For 11 crystals that contain oxygen, we calculated the formation energy and net spin moment per atom with PBE+U in VASP, and the results are listed in the table.

| crystal | formation energy (eV/atom) | net moment per atom (μB) |
|---|---|---|
| NaYCo6O8 (R-3) | -1.60 | 0.0 |
| Mn6MoO12 (R-3) | -1.96 | 1.3 |
| Mn2CrGaO5 (P6_3/mmc) | -1.98 | 1.4 |
| NaMn2O4 (Pnma) | -1.99 | 1.0 |
| Na3Cr2BiO6 (C2/m) | -2.00 | 0.5 |
| V2CuO5 (Cmcm) | -2.01 | 0.1 |
| Ti2Mn6AgO13 (R-3) | -2.25 | 1.1 |
| TaMnAgO4 (P4_322) | -2.25 | 0.0 |
| Sr3VIr2O9 (P6_3/mmc) | -2.30 | 0.1 |
| MgVCrO4 (C2/c) | -2.68 | 0.0 |
| BaGd2PbO5 (P4/mbm) | -2.81 | 1.6 |

In this table there is no clear relation between net spin moment per atom and formation energy. The mean net spin moment per atom is 0.1 μB for the 3 crystals that contain vanadium and 0.9 μB for all the others.